# Density of states near the Fermi level and substitution energy for a set of point defects in crystals that contain carbon

This table summarizes density of states near the Fermi level and substitution energy of 11 point defects in crystals that contain carbon, as computed at the LDA level with VASP 6.6.1.

| crystal | crystal structure | defect | DOS within 0.4 eV of the Fermi level (states/eV per atom) | substitution energy (eV) |
|---|---|---|---|---|
| Ti5WC6 | C2/m | Cl-doped, cell of 36 atoms | 0.27 | 1.021 |
| ZrHfCN | P3m1 | Se-doped, cell of 36 atoms | 0.32 | 3.999 |
| TaNbC2 | R-3m | Cr-doped, cell of 28 atoms | 0.36 | 2.044 |
| Hf2InC | P6_3/mmc | Si-doped, cell of 32 atoms | 0.32 | 3.085 |
| TaNb3CN3 | P4mm | Ti-doped, cell of 32 atoms | 0.41 | -1.560 |
| HfC | rock salt | Sc-doped, cell of 32 atoms | 0.15 | 1.104 |
| Ti5Al2C3 | R-3m | Mg-doped, cell of 40 atoms | 0.34 | 3.762 |
| Ti4VCrC4 | C2/m | S-doped, cell of 30 atoms | 0.61 | 0.241 |
| Si6Ge5C | Cm | Ga-doped, cell of 36 atoms | 0.12 | 0.116 |
| VC | rock salt | N-doped, cell of 32 atoms | 0.53 | -1.874 |
| Si4Ge2C | Cm | Co-doped, cell of 28 atoms | 0.16 | 0.599 |

Across the set, substitution energy spans -1.874 eV (N-doped VC) to 3.999 eV (Se-doped ZrHfCN). Across these crystals, density of states near the Fermi level does not follow substitution energy in any evident way. The 3 crystals that contain hafnium have a mean substitution energy of 2.729 eV, the others 0.544 eV. The defects considered are neutral. Their energies are given for atoms exchanged with the pure elements.